# Calculated density and volume per atom of crystals of three elements

The table lists the density and volume per atom of 16 crystals of three elements. All values were calculated with LDA in SIESTA.

```
crystal             density (g/cm³)  volume per atom (Å³)
HfSiC2 (P-4m2)                 7.51                 12.75
Cs2Mg5Sn3 (I4/mmm)             4.20                 29.40
Y2PN (P4/mmm)                  5.16                 17.92
TiNb7N8 (P2/m)                 8.20                 10.26
TiTa3C4 (Pmmm)                12.60                 10.53
TaPBr (P-6m2)                  8.66                 18.66
CrMo2N3 (P-3m1)                8.72                  9.07
WMo3Se8 (Imm2)                 7.70                 19.82
Li2GeTe3 (Imm2)                4.52                 28.74
LiSc2Ir (Heusler)              7.41                 16.20
Sc3AlC (Pm-3m)                 3.32                 17.41
NbWC2 (P4/mmm)                11.92                 10.48
WSnSe4 (Pmn2_1)                7.32                 23.37
GaCuS2 (I-42d)                 4.56                 17.96
Mo3P2C (R32)                   7.89                 12.69
ScIn3C3 (P-6m2)                5.87                 17.19
```

Crystals with a higher density mostly have a smaller volume per atom. TaPBr and LiSc2Ir break the pattern. The density is 8.66 g/cm³ for TaPBr and 7.41 g/cm³ for LiSc2Ir. The volume per atom is 18.66 Å³ for TaPBr and 16.20 Å³ for LiSc2Ir, so that of TaPBr is larger. The mean atomic mass of TaPBr is 97.3 u, against 72.3 u for LiSc2Ir. This explains why TaPBr is the denser of the two, even with its larger volume per atom. The mean volume per atom is 12.42 Å³ for the 3 crystals that contain nitrogen. It is 18.09 Å³ for the remaining ones. With 4.52 g/cm³ and 4.56 g/cm³, Li2GeTe3 and GaCuS2 hardly differ in density. In volume per atom they clearly do, with 28.74 Å³ and 17.96 Å³. The volume per atom ranges from 9.07 Å³ for CrMo2N3 to 29.40 Å³ for Cs2Mg5Sn3.